This entry records the shear modulus, density, Poisson's ratio and transverse speed of sound of 9 crystals that contain phosphorus. The values came from PET-OMat-S calculations run in UPET.

<table>
<tr><th>crystal</th><th>structure</th><th>shear modulus (GPa)</th><th>density (g/cm³)</th><th>Poisson's ratio</th><th>transverse speed of sound (km/s)</th></tr>
<tr><td>Li2AlPTe</td><td>P4/mmm</td><td>21.9</td><td>3.365</td><td>0.28</td><td>2.6</td></tr>
<tr><td>Al6Sb3AsP2</td><td>Pmm2</td><td>34.4</td><td>3.585</td><td>0.26</td><td>3.1</td></tr>
<tr><td>Al4As3P</td><td>Pm-3m</td><td>43.2</td><td>4.182</td><td>0.28</td><td>3.2</td></tr>
<tr><td>AlGaIn4P6</td><td>Pm</td><td>35.2</td><td>4.201</td><td>0.27</td><td>2.9</td></tr>
<tr><td>Al2TlP3</td><td>I-4m2</td><td>37.3</td><td>4.223</td><td>0.27</td><td>3.0</td></tr>
<tr><td>Al3BiSbP</td><td>P3m1</td><td>28.2</td><td>4.400</td><td>0.27</td><td>2.5</td></tr>
<tr><td>RuP2</td><td>Pnnm</td><td>135.0</td><td>6.130</td><td>0.21</td><td>4.7</td></tr>
<tr><td>NbP</td><td>WC type</td><td>116.2</td><td>6.345</td><td>0.24</td><td>4.3</td></tr>
<tr><td>Ta2NbCrP4</td><td>Pmn2_1</td><td>101.3</td><td>8.593</td><td>0.26</td><td>3.4</td></tr>
</table>

Crystals with a higher density mostly had a higher shear modulus as well. Against this tendency, the shear modulus of Al3BiSbP (28.2 GPa) was lower than that of Al4As3P (43.2 GPa), even though Al3BiSbP had the higher density (4.400 g/cm³ against 4.182 g/cm³).

The 6 crystals that contain aluminium had a mean density of 3.993 g/cm³. The others had a mean of 7.023 g/cm³. The density was highest for Ta2NbCrP4 (8.593 g/cm³) and lowest for Li2AlPTe (3.365 g/cm³).